The band gap and volume per atom of 17 crystals of space group R-3 were calculated with rVV10 by means of the unnamed code. The values are reported in the table below.

| crystal | band gap (eV) | volume per atom (Å³) |
|---|---|---|
| TiGeO3 | 1.4 | 14.2 |
| Ni2PtSe6 | 0.0 | 19.9 |
| NiPt2Se6 | 0.0 | 20.8 |
| Li2ReCl6 | 0.9 | 21.4 |
| Cu2ReCl6 | 0.4 | 21.9 |
| AlCl3 | 5.1 | 22.4 |
| VCl3 | 0.0 | 22.4 |
| Cu2SnCl6 | 0.2 | 23.4 |
| ZnGeSe3 | 0.0 | 23.7 |
| MgPSe3 | 1.9 | 24.4 |
| ScSiSe3 | 1.2 | 24.8 |
| CdPSe3 | 0.9 | 25.4 |
| MgAsSe3 | 1.1 | 25.6 |
| ScCl3 | 3.5 | 25.7 |
| CdAsSe3 | 0.5 | 26.6 |
| GeSbTe3 | 0.0 | 33.7 |
| CrI3 | 1.1 | 34.2 |

When the entries are compared, no systematic connection is found between the band gap and the volume per atom. The largest volume per atom in the table is found for CrI3 (34.2 Å³), and the smallest volume per atom for TiGeO3 (14.2 Å³).